**Calculated band gap, volume per atom and density of crystals of space group Pm that contain arsenic**

Given below are band gap, volume per atom and density of 7 crystals of space group Pm that contain arsenic, as calculated with LDA using GPAW. The mean atomic mass column is fixed by composition and is not a result of the calculations.

```
crystal      mean atomic mass (u)  band gap (eV)  volume per atom (Å³)  density (g/cm³)
Al4SbAs2P                   51.31            0.6                 23.12              3.7
Al3GaAs3P                   50.80            1.1                 21.76              3.9
Al3InAs3P                   56.44            1.0                 22.84              4.1
AlGa3As2P2                  55.99            1.0                 21.16              4.4
Al2InBAs4                   59.91            0.5                 20.90              4.8
AlGa4In3As8                 78.11            0.2                 24.05              5.4
GaIn7As8                    92.05            0.0                 26.58              5.8
```

Where the mean atomic mass is higher, the band gap is usually smaller. Against this trend, the band gap of Al3InAs3P (1.0 eV) is larger than that of Al4SbAs2P (0.6 eV), even though the mean atomic mass of Al3InAs3P (56.44 u) is higher than that of Al4SbAs2P (51.31 u). A mean band gap of 0.9 eV is found for the 4 crystals that contain phosphorus, against 0.2 eV for the rest. At 1.1 eV, the band gap of Al3GaAs3P is the largest in the table. The smallest is that of GaIn7As8, at 0.0 eV.

With LDA, calculated band gaps usually fall below measured values.